## Results for crystals of two elements: volume per atom and formation energy

The table lists the volume per atom and formation energy of 8 crystals of two elements, all calculated with revPBE in VASP.

| crystal | structure | volume per atom (Å³) | formation energy (eV/atom) |
|---|---|---|---|
| Pt2Ge | P6_3/mmc | 16.235 | -0.2116 |
| HfO2 | P4_2/nmc | 11.454 | -3.3277 |
| RuSi2 | fluorite | 15.407 | -0.2172 |
| SiGe | wurtzite | 22.441 | 0.0517 |
| SiGe | P-3m1 | 22.449 | 0.0411 |
| NiAs3 | Im-3 | 18.926 | -0.1797 |
| AlN | wurtzite | 10.762 | -1.2818 |
| RuGe | CsCl type | 14.196 | -0.2111 |

- No crystal in the table exceeds the formation energy of SiGe (wurtzite), and none falls below that of HfO2.
- Crystals with a higher formation energy mostly have a larger volume per atom as well.
- SiGe (wurtzite) and SiGe (P-3m1) go against this tendency. SiGe (wurtzite) has the higher formation energy (0.0517 eV/atom against 0.0411 eV/atom), yet its volume per atom, 22.441 Å³, is smaller than that of SiGe (P-3m1), 22.449 Å³.
- The 4 crystals that contain germanium have a mean formation energy of -0.0825 eV/atom, the others one of -1.2516 eV/atom.